Results for films with (110) faces: ionisation energy, electron affinity and band gap

The following table contains calculated values of the ionisation energy, electron affinity and band gap for 9 films with (110) faces. The calculations were performed in GPAW 26.7.0 with HSE06@PBE. Structural relaxation was carried out in advance with PBEsol, not with the method used for the values reported here.

| crystal | crystal structure | film | ionisation energy (eV) | electron affinity (eV) | band gap (eV) |
|---|---|---|---|---|---|
| Pb2SeS(110) | P4/mmm | 12.0 Å | 4.63 | 3.3 | 1.4 |
| AlGa2Sb3(110) | C222_1 | 17.4 Å | 4.83 | 3.9 | 0.9 |
| AlAgSe2(110) | I-42d | 4.2 Å | 6.80 | 3.3 | 3.5 |
| HgS(110) | – | 10 Å, S at the surface | 6.08 | 4.8 | 1.3 |
| CsCl(110) | CsCl type | 5.8 Å | 6.46 | 0.9 | 5.6 |
| PbSe(110) | – | 9 Å, Pb at the surface | 5.10 | 3.5 | 1.6 |
| GaP(110) | – | 10 Å, P at the surface | 5.75 | 4.2 | 1.6 |
| ZnCd2Te3(110) | Cmc2_1 | 4.4 Å | 6.12 | 2.9 | 3.2 |
| LiAgTe(110) | half-Heusler | 4.6 Å | 4.86 | 2.6 | 2.3 |

- Of the crystals in the table, CsCl(110) has the largest band gap, at 5.6 eV, and AlGa2Sb3(110) has the smallest, at 0.9 eV.
- In general, crystals with a larger electron affinity have a smaller band gap, although the relation is not strict.
- One exception is AlAgSe2(110), compared with LiAgTe(110). Although the electron affinity of AlAgSe2(110) is larger (3.3 eV against 2.6 eV), its band gap (3.5 eV) is larger than that of LiAgTe(110) (2.3 eV).